### Minimum optical phonon frequency, mean nearest-neighbour distance and maximum zone-centre phonon frequency without LO shift of crystals that contain hydrogen

For 9 crystals that contain hydrogen, the minimum optical phonon frequency, mean nearest-neighbour distance and maximum zone-centre phonon frequency without LO shift were calculated with SevenNet-0 in SevenNet and collected in the table below.

```
crystal                   min. optical phonon at Γ (cm⁻¹)  mean nearest-neighbour distance (Å)  max. phonon at Γ, no LO shift (cm⁻¹)
CsKHfH6O6 (R3)                                       52.5                               1.3154                                  3413
BaPbH6 (R-3m)                                       −57.0                               2.0072                                  1484
TiSnH6 (Fm-3m)                                     −147.5                               1.7923                                  2126
Sr3ZnHF7 (Amm2)                                    −172.8                               2.3100                                   904
ZrGaH3 (Cmcm)                                      −228.3                               1.9159                                  1441
Ag3HBr2 (P-3m1)                                    −486.6                               2.6054                                   369
KBaH3 (cubic perovskite)                           −561.1                               2.5398                                  1066
BaMgFeH6 (F-43m)                                   −587.3                               1.8186                                  1719
TaNbH2O6 (R32)                                    −1667.2                               1.5467                                  1500
```

The largest mean nearest-neighbour distance in the table belonged to Ag3HBr2 (2.6054 Å), the smallest to CsKHfH6O6 (1.3154 Å). In most pairs of crystals, the one with the larger mean nearest-neighbour distance had the lower maximum zone-centre phonon frequency without LO shift. BaPbH6 and ZrGaH3 did not fit this. The mean nearest-neighbour distance of BaPbH6 was larger (2.0072 Å against 1.9159 Å), but its maximum zone-centre phonon frequency without LO shift, 1484 cm⁻¹, was higher than the 1441 cm⁻¹ of ZrGaH3. In the phonon table, imaginary frequencies were written with a negative sign, and any such entry showed that the structure was unstable in this form.